What follows is a table of 6 crystals that contain iridium. For each, the elastic constant C44, maximum zone-centre phonon frequency without LO shift and elastic constant C11 come from calculations with PET-OMAD-S, carried out in UPET 0.3.1.

| crystal | structure | C44 (GPa) | max. phonon at Γ, no LO shift (cm⁻¹) | C11 (GPa) |
|---|---|---|---|---|
| PtIrSi | half-Heusler | 59.87 | 368.14 | 444.2 |
| IrAsSe | P2_13 | 87.21 | 268.03 | 318.7 |
| IrRu | WC type | 161.62 | 237.48 | 638.9 |
| Ga2CuIr | P4/mmm | 81.61 | 232.95 | 117.9 |
| GaIr2As | P-6m2 | 97.23 | 224.59 | 213.0 |
| TaIr3 | Cu3Au type | 249.28 | 171.29 | 528.2 |

No crystal here exceeds PtIrSi in maximum zone-centre phonon frequency without LO shift, which reaches 368.14 cm⁻¹, and none falls below TaIr3, at 171.29 cm⁻¹. Crystals with a higher maximum zone-centre phonon frequency without LO shift tend to have a lower elastic constant C44. The tendency does not hold everywhere. Compared with Ga2CuIr, IrAsSe has a higher maximum zone-centre phonon frequency without LO shift (268.03 cm⁻¹ against 232.95 cm⁻¹) but a higher elastic constant C44 (87.21 GPa against 81.61 GPa). Compare IrRu and Ga2CuIr. Their maximum zone-centre phonon frequency without LO shift hardly differs, at 237.48 cm⁻¹ and 232.95 cm⁻¹, while their elastic constant C44 is clearly apart, at 161.62 GPa and 81.61 GPa.